Density of states near the Fermi level and work function of films with (001) faces

Calculated density of states near the Fermi level and work function of 12 films with (001) faces (PBEsol, CP2K). Geometries come from a prior relaxation with PBE.

| crystal | crystal structure | film | DOS within 0.2 eV of the Fermi level (states/eV per atom) | work function (eV) |
|---|---|---|---|---|
| NiB(001) | Cmcm | 8.9 Å | 0.32 | 5.30 |
| NiSi(001) | P2_13 | 4.5 Å | 0.41 | 4.91 |
| TiSi(001) | Pnma | 7.5 Å | 1.06 | 4.19 |
| CuAu4(001) | C2/m | 11.7 Å | 0.32 | 5.26 |
| Mo(001) | bcc | 9.5 Å | 0.96 | 3.88 |
| Ru(001) | fcc | 21.0 Å | 1.27 | 5.10 |
| Au(001) | fcc | 6.2 Å | 0.36 | 5.36 |
| YAs(001) | rock salt | 17.5 Å | 0.11 | 4.33 |
| PdPtTe2(001) | C2/m | 13.6 Å | 0.64 | 4.72 |
| NiCu3Ir(001) | – | 13 Å, Ir at the surface | 1.01 | 5.59 |
| TiTa2C3(001) | Immm | 18.8 Å | 0.32 | 4.23 |
| Al2Cu(001) | C2/m | 13.5 Å | 0.32 | 4.39 |

No clear link between density of states near the Fermi level and work function appears in these data. Of all entries, Ru(001) has the highest density of states near the Fermi level and YAs(001) the lowest density of states near the Fermi level, at 1.27 states/eV per atom and 0.11 states/eV per atom.